The table lists the linear thermal expansion coefficient at 300 K, band gap and bulk modulus of 6 crystals that contain calcium, calculated with PBEsol in VASP.

| crystal | structure | linear thermal expansion at 300 K (×10⁻⁶/K) | band gap (eV) | bulk modulus (GPa) |
|---|---|---|---|---|
| SrCa3O4 | Pm-3m | 13.11 | 3.23 | 108.73 |
| SrCa3F8 | Pm-3m | 18.79 | 6.99 | 83.54 |
| Ca3PbO | Pm-3m | 15.50 | 0.00 | 57.09 |
| Ca4TeS3 | Pm-3m | 16.26 | 1.87 | 53.64 |
| Sr3Ca | Cu3Au type | 21.25 | 0.00 | 13.49 |
| CaCd3F8 | Pm-3m | 17.73 | 3.48 | 103.61 |

On the whole, the band gap rises with the bulk modulus. Compare SrCa3O4 with SrCa3F8: the bulk modulus is 108.73 GPa against 83.54 GPa, so higher for SrCa3O4, while the band gap of SrCa3O4 is smaller, 3.23 eV against 6.99 eV.